### Table of calculated formation energy, density and band gap for crystals of space group F-43m

Listed below are 6 crystals of space group F-43m together with their formation energy, density and band gap. Each value is the result of a vdW-DF-C09 calculation performed in SIESTA.

```
crystal	formation energy (eV/atom)	density (g/cm³)	band gap (eV)
Co5CuS8	-0.67	5.06	0.000
CaZrSnPbO6	-2.49	6.63	3.124
CaTiSnPbO6	-2.45	6.66	2.992
Co5CuTe8	0.01	7.70	0.000
CaHfSnPbO6	-2.52	7.76	3.185
YHfNi4	-0.43	10.03	0.000
```

There is a general tendency for the formation energy to be lower in crystals with a larger band gap.